Listed here are 12 crystals that contain lanthanum together with their density, mean nearest-neighbour distance and formation energy, each calculated with r2SCAN in the unnamed code.

\begin{tabular}{lrrrr}
\hline
crystal & structure & density (g/cm³) & mean nearest-neighbour distance (Å) & formation energy (eV/atom) \\
\hline
LaSc2S4Br & P4/mmm & 3.07 & 2.5837 & -2.16 \\
NaLiLa2Ti4O12 & I4/mmm & 4.93 & 2.0793 & -3.31 \\
LaScAlGaO6 & R3 & 5.76 & 1.9853 & -3.20 \\
La7Sc & P-6m2 & 5.88 & 3.6497 & 0.04 \\
LaFeAsO & P4/nmm & 6.89 & 2.3377 & -1.84 \\
LaGa2Ag3O6 & C2/m & 6.92 & 2.0671 & -1.65 \\
LaPd2Si3 & P6/mmm & 7.00 & 2.6745 & -0.64 \\
KLaHf2O6 & Amm2 & 7.55 & 2.1911 & -3.54 \\
KLaHf2O6 & Fm-3m & 7.55 & 2.2249 & -3.45 \\
La2Ni2Sn & P4/mbm & 7.60 & 2.7831 & -0.51 \\
LaNi2SiBi & I4mm & 8.50 & 2.5254 & -0.58 \\
La3Pt3As4 & I-43d & 9.56 & 2.7721 & -1.17 \\
\hline
\end{tabular}

The largest mean nearest-neighbour distance in the table belongs to La7Sc, at 3.6497 Å. The smallest belongs to LaScAlGaO6, at 1.9853 Å. A higher formation energy generally goes together with a larger mean nearest-neighbour distance in this table. LaScAlGaO6 and KLaHf2O6 (Amm2) run against this tendency. LaScAlGaO6 has the higher formation energy of the two (−3.20 eV/atom against −3.54 eV/atom), yet its mean nearest-neighbour distance is smaller (1.9853 Å against 2.1911 Å).